### Crystals of space group R-3 that contain cobalt: lattice parameter c, volume per atom and density

Each row of the table is one of 7 crystals of space group R-3 that contain cobalt, and the columns give the lattice parameter c, volume per atom and density. All values come from calculations with r2SCAN, run in VASP.

| crystal | c (Å) | volume per atom (Å³) | density (g/cm³) |
|---|---|---|---|
| TiCoO3 | 13.836 | 10.213 | 5.0 |
| CoSnO3 | 14.006 | 11.376 | 6.6 |
| CoNiSe3 | 15.964 | 16.916 | 7.0 |
| CoNiO3 | 13.113 | 8.746 | 6.3 |
| CdCoC2O6 | 15.532 | 10.358 | 4.7 |
| CoNiS3 | 15.186 | 14.344 | 5.0 |
| La3Co2 | 16.156 | 24.997 | 7.1 |

The lattice parameter c ranges from 13.113 Å for CoNiO3 to 16.156 Å for La3Co2. The lattice parameter c and the volume per atom tend to go together in this table: a larger lattice parameter c usually comes with a larger volume per atom. Compare CdCoC2O6 with CoSnO3. Although CdCoC2O6 has the larger lattice parameter c (15.532 Å, against 14.006 Å for CoSnO3), its volume per atom of 10.358 Å³ is smaller than the 11.376 Å³ of CoSnO3.